### Density and mean nearest-neighbour distance of crystals of two elements

In this example, 10 crystals of two elements are compared. Their density and mean nearest-neighbour distance were calculated with PBE, using SIESTA. It should be kept in mind that the mean atomic mass follows from the formula and is not a result of the calculations.

```json
[
  {"crystal": "Li3Si2 (P4/mbm)", "mean atomic mass (u)": 15.4, "density (g/cm³)": 1.608, "mean nearest-neighbour distance (Å)": 2.55},
  {"crystal": "TiO2 (C222_1)", "mean atomic mass (u)": 26.6, "density (g/cm³)": 1.793, "mean nearest-neighbour distance (Å)": 1.82},
  {"crystal": "GeO2 (P3_221)", "mean atomic mass (u)": 34.9, "density (g/cm³)": 4.127, "mean nearest-neighbour distance (Å)": 1.79},
  {"crystal": "AlCu (R-3m)", "mean atomic mass (u)": 45.3, "density (g/cm³)": 5.434, "mean nearest-neighbour distance (Å)": 2.62},
  {"crystal": "CoGe (Pnma)", "mean atomic mass (u)": 65.8, "density (g/cm³)": 8.149, "mean nearest-neighbour distance (Å)": 2.36},
  {"crystal": "CaCd (CsCl type)", "mean atomic mass (u)": 76.2, "density (g/cm³)": 4.574, "mean nearest-neighbour distance (Å)": 3.30},
  {"crystal": "Al3Pt2 (R-3m)", "mean atomic mass (u)": 94.2, "density (g/cm³)": 9.884, "mean nearest-neighbour distance (Å)": 2.59},
  {"crystal": "PbSb (I-4m2)", "mean atomic mass (u)": 164.5, "density (g/cm³)": 8.461, "mean nearest-neighbour distance (Å)": 3.24},
  {"crystal": "Ta3Sn (Cu3Au type)", "mean atomic mass (u)": 165.4, "density (g/cm³)": 14.471, "mean nearest-neighbour distance (Å)": 2.99},
  {"crystal": "AgIr3 (Cmmm)", "mean atomic mass (u)": 171.1, "density (g/cm³)": 18.798, "mean nearest-neighbour distance (Å)": 2.74}
]
```

For CaCd, the mean nearest-neighbour distance is largest in the table, at 3.30 Å. For GeO2, it is smallest, at 1.79 Å. When the crystals are compared in pairs, the one with the larger mean nearest-neighbour distance usually also has the higher mean atomic mass. Not all crystals follow the trend, as CaCd and AgIr3 show. The mean nearest-neighbour distance is larger for CaCd (3.30 Å versus 2.74 Å), but the mean atomic mass of CaCd, 76.2 u, is lower than that of AgIr3, 171.1 u. If CaCd is compared with PbSb, almost equal values of mean nearest-neighbour distance are found, 3.30 Å and 3.24 Å. The mean atomic mass is clearly different, though: 76.2 u and 164.5 u.